# Crystals that contain scandium: band gaps

We calculate the band gaps of 14 crystals that contain scandium with LDA, using CP2K, and collect the results in the table below. The crystal structures used here are relaxed beforehand with rVV10. We take the mean atomic mass from the formula, not from the calculations.

| crystal | structure | mean atomic mass (u) | band gap (eV) |
|---|---|---|---|
| ScGaBN3 | Amm2 | 27.92 | 0.85 |
| ScGe2SbS5 | P3m1 | 52.48 | 0.75 |
| ScGeSnSbSe3S2 | P3m1 | 73.23 | 0.66 |
| ScGeSnSbS5 | P3m1 | 57.60 | 0.62 |
| ScGeSnSbSeS4 | P3m1 | 62.81 | 0.60 |
| ScGe2SbSe5 | P3m1 | 78.54 | 0.58 |
| ScGeSnSbSe2S3 | P3m1 | 68.02 | 0.56 |
| ScGeSnSbSe5 | P3m1 | 83.66 | 0.49 |
| ScGe2SbTe5 | P3m1 | 105.55 | 0.41 |
| ScB3N4 | Amm2 | 16.68 | 0.20 |
| ScB2N3 | R32 | 18.10 | 0.00 |
| Sc2GeTe2Se2 | R3m | 82.24 | 0.00 |
| ScGaGe2Te5 | P3m1 | 99.77 | 0.00 |
| ScB3P4 | Amm2 | 25.16 | 0.00 |

In this table, mean atomic mass and band gap show no clear relation. A mean band gap of 0.58 eV holds for the 8 crystals that contain antimony, against 0.17 eV for the remaining ones. Keep in mind that the calculations do not tell us which of these crystals can be made. Some of them exist only on paper.